The calculations cover 7 crystals that contain titanium. They were run with revPBE in SIESTA. The table collects the resulting minimum optical phonon frequency, maximum zone-centre phonon frequency without LO shift and formation energy.

\begin{tabular}{lrrr}
\hline
crystal & min. optical phonon at Γ (cm⁻¹) & max. phonon at Γ, no LO shift (cm⁻¹) & formation energy (eV/atom) \\
\hline
TiVGe4 (F222) & 63 & 296.21 & -0.22 \\
TiAlCoCu (Pmmm) & 93 & 339.69 & -0.29 \\
MgTiAl2O6 (R-3) & 135 & 730.34 & -2.77 \\
TiAlCoIr (Pmmm) & 145 & 360.97 & -0.70 \\
HfTiN2 (P4/mmm) & 193 & 529.12 & -1.78 \\
Ti3AlC (Pm-3m) & 218 & 673.59 & -0.64 \\
TiTaC2 (P4/mmm) & 234 & 618.10 & -0.86 \\
\hline
\end{tabular}

Crystals with a higher formation energy mostly have a lower maximum zone-centre phonon frequency without LO shift. This is a tendency, not a strict rule. Compare Ti3AlC with HfTiN2. The formation energy of Ti3AlC is higher, -0.64 eV/atom against -1.78 eV/atom. But the maximum zone-centre phonon frequency without LO shift of Ti3AlC is higher, 673.59 cm⁻¹ against 529.12 cm⁻¹.